### Films that contain antimony: minimum direct gap and ionisation energy

This table gathers calculated minimum direct gap and ionisation energy for 11 films that contain antimony. The calculations were done in SIESTA 5.4.2 with WC. All structures used here had first been relaxed with PBEsol.

| crystal | crystal structure | film | minimum direct gap (eV) | ionisation energy (eV) |
|---|---|---|---|---|
| ZnSb(010) | Pbca | 11.5 Å | 0.818 | 4.41 |
| CdSbS2Br(010) | C2/m | 7.8 Å | 1.844 | 6.08 |
| InBSbP(11-20) | P3m1 | 7.8 Å | 1.024 | 4.68 |
| Ga5SbAs4(11-20) | R3m | 4.1 Å | 1.735 | 5.09 |
| ScPdSb(110) | half-Heusler | 8.9 Å | 0.151 | 3.69 |
| In2SbAs(110) | – | 9 Å, Sb at the surface | 0.726 | 4.39 |
| AlGaSbAs(11-20) | P3m1 | 4.2 Å | 1.655 | 5.28 |
| Y2CoAgSb2(11-20) | R3m | 9.1 Å | 0.251 | 3.35 |
| Al2SbP(11-20) | P3m1 | 6.1 Å | 0.788 | 4.96 |
| Ga3Sb2As(100) | Imm2 | 4.2 Å | 1.488 | 4.88 |
| AlGa2Sb2As(010) | Imm2 | 4.2 Å | 1.159 | 4.84 |

The highest ionisation energy belongs to CdSbS2Br(010) (6.08 eV). The lowest ionisation energy belongs to Y2CoAgSb2(11-20) (3.35 eV). Crystals with a larger minimum direct gap mostly have a higher ionisation energy as well. Not every pair fits. InBSbP(11-20) has a minimum direct gap of 1.024 eV and Al2SbP(11-20) one of 0.788 eV, so the minimum direct gap of InBSbP(11-20) is larger, but the ionisation energy of InBSbP(11-20) is lower: 4.68 eV, compared with 4.96 eV for Al2SbP(11-20).